## Calculated elastic constant C44, elastic constant C12, Young's modulus and mean nearest-neighbour distance of crystals that contain sulfur

For this entry we calculated the elastic constant C44, elastic constant C12, Young's modulus and mean nearest-neighbour distance of 10 crystals that contain sulfur, using PET-MAD-S 1.6+D3(BJ) as implemented in UPET.

```
crystal     structure  C44 (GPa)  C12 (GPa)  Young's modulus (GPa)  mean nearest-neighbour distance (Å)
Ga2SeS          P-3m1       10.1      31.36                   54.4                                 2.39
Ga8Te2Se5S       P3m1        9.7      23.82                   48.2                                 2.46
Hf3Se2S4        P-3m1        8.3      25.92                   55.1                                 2.57
In2SeS         P6_3mc        9.6      26.79                   41.5                                 2.58
CaHfS3            R32       40.4      59.45                   84.6                                 2.58
In2SeS          P-3m1        9.8      26.88                   41.5                                 2.58
HfSnSe2S2       P-3m1       12.3      34.25                   63.1                                 2.62
Hf2Se3S          P3m1        8.0      24.72                   53.9                                 2.62
Rb2TaNbS6       Fm-3m       38.8      39.50                  120.5                                 2.62
Sb2S3            R-3m       23.1      34.53                   51.7                                 2.70
```

- Of all the entries, CaHfS3 has the highest elastic constant C12, at 59.45 GPa, and Ga8Te2Se5S has the lowest, at 23.82 GPa.
- The elastic constant C12 and the elastic constant C44 mostly rise together here, with a few crystals out of step.
- An exception to watch for is Hf3Se2S4. Its elastic constant C12 of 25.92 GPa is above the 23.82 GPa of Ga8Te2Se5S, and still its elastic constant C44 (8.3 GPa) is lower than that of Ga8Te2Se5S (9.7 GPa).
- Split the table in two: the 7 crystals that contain selenium average 27.68 GPa in elastic constant C12, and the rest average 44.49 GPa.